Calculated with PBEsol in the unnamed plane-wave code, the maximum shift of a host atom, defect formation energy and outward shift of the neighbours of 6 silver vacancies in crystals that contain bismuth are collected in the table below.

| crystal | crystal structure | defect | max. shift of a host atom (Å) | defect formation energy (eV) | mean outward shift of neighbours (Å) |
|---|---|---|---|---|---|
| BaAgBi | P6_3/mmc | Ag vacancy, cell of 23 atoms | 0.07 | 0.48 | −0.1 |
| Ag4SnBi | F-43m | Ag vacancy, cell of 23 atoms | 0.12 | 0.66 | −0.1 |
| Li4InAg2Bi | R3m | Ag vacancy (next to 1 Bi, 3 In and 10 Li), cell of 31 atoms | 0.13 | 1.03 | 0.0 |
| In2Ag3BiO6 | C2/m | Ag vacancy (site 2 of 2), cell of 35 atoms | 0.15 | 1.00 | 0.1 |
| Ag4Bi4Se7S | R3m | Ag vacancy (next to 1 S and 5 Se), cell of 31 atoms | 0.17 | 0.13 | 0.1 |
| Ag2BiO3 | Pc | Ag vacancy (site 1 of 4), cell of 23 atoms | 0.32 | 0.83 | 0.2 |

Where maximum shift of a host atom is larger, outward shift of the neighbours is usually larger too.